### Calculated Fermi velocities of crystals of space group C2/m

Table 1 gives calculated values of Fermi velocities for 6 crystals of space group C2/m. The calculations used WC and were run in FLEUR MaX-R8.1. Before these calculations, all structures had been relaxed with PBE. Unlike the other columns, the mean atomic mass comes from the formula alone.

```
crystal,mean atomic mass (u),mean Fermi velocity (×10⁵ m/s)
FeNi,57.27,3.011
Ag,107.87,13.866
LiNiO2,24.41,1.403
RhRu,101.99,4.992
CoIr2Ru,136.11,4.163
Ti2SiGe,49.11,3.365
```

Where the mean atomic mass is higher, the Fermi velocity is usually higher as well. FeNi runs against this tendency when compared with Ti2SiGe. Its mean atomic mass is higher, with 57.27 u as opposed to 49.11 u. Its Fermi velocity, however, is lower, with 3.011 ×10⁵ m/s as opposed to 3.365 ×10⁵ m/s.